This table gives calculated values of the minimum direct gaps for 10 crystals that contain oxygen. The calculations were carried out with PBE+D3(BJ) in GPAW. The crystal structures were relaxed beforehand with a different method, PBEsol. Unlike the other columns, the mean atomic mass is not calculated but is fixed by the chemical formula.

\begin{tabular}{lrr}
\hline
crystal & mean atomic mass (u) & minimum direct gap (eV) \\
\hline
GeSnO4 (Cmmm) & 42.56 & 0.760 \\
SiP2O7 (P6\_3/m) & 20.20 & 6.102 \\
LiNO3 (R-3c) & 13.79 & 3.447 \\
AlCuO2 (P6\_3/mmc) & 30.63 & 2.756 \\
CsPH2O4 (P2\_1) & 28.74 & 5.551 \\
Cu3AuO2 (R-3m) & 69.93 & 0.448 \\
MgZnO2 (R-3m) & 30.42 & 2.995 \\
ZnSnO3 (Pca2\_1) & 46.42 & 0.783 \\
MgZn4O5 (P6\_3mc) & 36.58 & 1.094 \\
KAuO2 (Cmcm) & 67.02 & 1.978 \\
\hline
\end{tabular}

The values of minimum direct gap span the interval between Cu3AuO2, at 0.448 eV, and SiP2O7, at 6.102 eV. The minimum direct gap and the mean atomic mass tend to move in opposite directions: most crystals with a larger minimum direct gap have a lower mean atomic mass. Not every pair follows this rule. With 1.978 eV against 0.760 eV, KAuO2 has a larger minimum direct gap than GeSnO4, but its mean atomic mass is higher: 67.02 u compared with 42.56 u.